### Work function, mean nearest-neighbour distance and surface energy of films with (010) faces that contain nitrogen

We calculated the work function, mean nearest-neighbour distance and surface energy of 7 films with (010) faces that contain nitrogen with PBE, using CP2K 2026.2. The results are given in the table.

```
crystal,crystal structure,film,work function (eV),mean nearest-neighbour distance (Å),surface energy (J/m²)
Zr2HfCN2(010),Immm,9.2 Å,2.600,2.2048,1.50
Ti2NbN3(010),Immm,4.3 Å,2.850,2.1085,1.29
ZrTiNb2N4(010),C2/m,6.3 Å,3.317,2.0663,2.49
TaNb2CN2(010),Immm,8.8 Å,3.432,2.1580,1.24
HfTiN(010),Cmmm,11.2 Å,3.504,2.1346,2.63
TaWN2(010),Pmc2_1,11.7 Å,4.414,2.1583,2.50
TaNbN2(010),Imm2,5.7 Å,4.803,2.0849,3.12
```

Crystals with a larger work function mostly have a higher surface energy as well. TaNb2CN2(010) and Zr2HfCN2(010) go against this tendency. The work function of TaNb2CN2(010) is larger (3.432 eV against 2.600 eV), yet its surface energy is lower (1.24 J/m² against 1.50 J/m²). For the 3 crystals that contain tantalum, the mean work function is 4.216 eV, against 3.068 eV for the rest.